For 8 crystals that contain arsenic we calculated the formation energy and mean nearest-neighbour distance with PBE+D3, using GPAW 26.7.0, and the results are collected in the following table.

| crystal | formation energy (eV/atom) | mean nearest-neighbour distance (Å) |
|---|---|---|
| Al2BiAs (P3m1) | −0.13 | 2.5695 |
| Al3SbAs2 (P3m1) | −0.34 | 2.5012 |
| AlGa2InAs4 (Pm) | −0.35 | 2.4941 |
| Al2GaAs3 (I-4m2) | −0.44 | 2.4698 |
| AlGa2In2As3P2 (Cm) | −0.35 | 2.4547 |
| Al4SbAs2P (Pm) | −0.41 | 2.4539 |
| Al2AsP (P3m1) | −0.55 | 2.4068 |
| SiAs2O7 (P6_3/m) | −1.49 | 1.7188 |

Crystals with a larger mean nearest-neighbour distance mostly have a higher formation energy as well. The tendency does not hold everywhere. Compare Al2GaAs3 and AlGa2In2As3P2: the mean nearest-neighbour distance is 2.4698 Å for Al2GaAs3 and 2.4547 Å for AlGa2In2As3P2, while the formation energy is −0.44 eV/atom for Al2GaAs3 and −0.35 eV/atom for AlGa2In2As3P2, so the formation energy of Al2GaAs3 is lower. Of the crystals in the table, Al2BiAs has the highest formation energy, at −0.13 eV/atom, and SiAs2O7 has the lowest formation energy, at −1.49 eV/atom. Whether all of these crystals can be made is not something these calculations can answer, and some of them have so far only been described on paper.